Calculated density and volume per atom for crystals of the Cu3Au type

This table gives the density and volume per atom of 12 crystals of the Cu3Au type. The values are results of calculations with PET-OMat-S in UPET 0.3.1.

| crystal | density (g/cm³) | volume per atom (Å³) |
|---|---|---|
| V3Ag | 7.47 | 14.5 |
| PtRu3 | 14.60 | 14.2 |
| Ag3Ir | 12.80 | 16.7 |
| Mg3Mn | 2.69 | 19.8 |
| MgAg3 | 8.05 | 18.0 |
| TiZn3 | 6.73 | 15.1 |
| Pd3Ir | 14.18 | 15.0 |
| Ta3Ag | 15.02 | 18.0 |
| Nb3Ag | 8.84 | 18.2 |
| ZrHg3 | 13.04 | 22.1 |
| Pt3Ir | 21.02 | 15.4 |
| YPt3 | 16.00 | 17.5 |

Of all entries, ZrHg3 has the largest volume per atom (22.1 Å³). At the other end stands PtRu3, with 14.2 Å³. Here the volume per atom does not follow the density in any clear way. The density of a crystal follows from two quantities. One is the mean atomic mass, the other the volume per atom. Their quotient, in u per Å³, times 1.6605 gives g/cm³. In density, Ag3Ir and ZrHg3 are nearly alike, at 12.80 g/cm³ and 13.04 g/cm³. In volume per atom they differ clearly, at 16.7 Å³ and 22.1 Å³. Going down the group in the series V3Ag 14.5 Å³, Nb3Ag 18.2 Å³, Ta3Ag 18.0 Å³, the volume per atom changes direction along the way.